# Crystals that contain selenium: computed maximum lasting d-shell moment and Sommerfeld coefficient

We calculated the maximum lasting d-shell moment and Sommerfeld coefficient of 7 crystals that contain selenium. The method was PBEsol+DMFT, and the program was w2dynamics. The results are in the table. The crystal structures had been relaxed with r2SCAN+rVV10 before these calculations. The calculations assume a paramagnet at 600 K.

| crystal | max. lasting moment of a d shell (μB) | Sommerfeld coefficient γ (mJ/(K²·mol of atoms)) |
|---|---|---|
| VMnSn2Se8 (P-1) | 3.27 | 5.55 |
| NiSe2 (P6_3/mmc) | 0.08 | 1.62 |
| NiSe2 (Pbca) | 0.23 | 2.38 |
| NiSe2 (CdI2 type) | 0.07 | 1.15 |
| VSnSe4 (C2/m) | 1.01 | 3.25 |
| ZrVSe4 (P2/m) | 1.12 | 4.59 |
| NiSe2 (Pa-3) | 0.23 | 2.41 |

A larger maximum lasting d-shell moment generally went with a larger Sommerfeld coefficient. This was a tendency, not a strict rule. The 3 crystals that contain vanadium had a mean maximum lasting d-shell moment of 1.80 μB. The others averaged 0.15 μB. The maximum lasting d-shell moment ranged from 0.07 μB for NiSe2 (CdI2 type) to 3.27 μB for VMnSn2Se8.